**Results for crystals of two elements: shear modulus, Debye temperature and density**

The table below lists the shear modulus, Debye temperature and density of 15 crystals of two elements, calculated with PET-OMat-S in UPET.

```
crystal              shear modulus (GPa)  elastic Debye temperature (K)  density (g/cm³)
FePd3 (C2/m)                          73                         352.46           11.097
SrSi2 (P4_332)                        30                         344.69            3.383
AgRu3 (Cu3Au type)                    99                         396.59           11.666
TaW7 (P2/m)                          125                         339.21           18.602
Co3Ni (C2/m)                          97                         489.63            9.032
WSi (WC type)                         77                         347.67           11.808
ThIr (Cmcm)                           31                         169.34           14.837
SmTe (NiAs type)                      23                         187.58            7.300
NiS (P4_2/mmc)                        23                         295.39            4.758
SiC3 (Imm2)                          218                        1329.05            3.262
MnRh (CsCl type)                      85                         413.52            9.427
TaCo2 (cubic Laves)                  115                         421.76           13.095
PtS (P4_2/mmc)                        34                         232.24            9.918
SiSn4 (R-3m)                          23                         219.78            5.030
TaAs (WC type)                       101                         367.16           12.052
```

At the two ends of the range in Debye temperature are ThIr, with 169.34 K, and SiC3, with 1329.05 K. A higher shear modulus mostly goes together with a higher Debye temperature in this table. The tendency does not hold for TaW7 and MnRh: with 125 GPa the shear modulus of TaW7 is higher than the 85 GPa of MnRh, while the Debye temperature of TaW7, 339.21 K, is lower than that of MnRh, 413.52 K.